Electron affinity and minimum direct gap of films with (10-10) faces

Tabulated are calculated electron affinity and minimum direct gap (r2SCAN, VASP) for 7 films with (10-10) faces.

```
crystal            crystal structure              film  electron affinity (eV)  minimum direct gap (eV)
Ga6SbAs5(10-10)                 P31m            18.2 Å                     3.9                    1.065
GaP(10-10)                  wurtzite            10.0 Å                     3.8                    1.799
SiGe(10-10)                 wurtzite  13.6 Å, H-capped                     3.5                    0.929
ZnSe(10-10)                   P6_3mc             3.5 Å                     3.4                    2.652
MgO(10-10)                  wurtzite             5.7 Å                     2.2                    3.662
Cs2MgCdBr6(10-10)              P-3m1            13.1 Å                     2.1                    4.047
ThNa2F6(10-10)                 P-62m            10.4 Å                     1.1                    7.298
```

A larger electron affinity tends to go with a smaller minimum direct gap. One departure: Ga6SbAs5(10-10) exceeds SiGe(10-10) in electron affinity (3.9 eV against 3.5 eV), while its minimum direct gap of 1.065 eV is larger than the 0.929 eV of SiGe(10-10). The minimum direct gap ranges from 0.929 eV for SiGe(10-10) to 7.298 eV for ThNa2F6(10-10).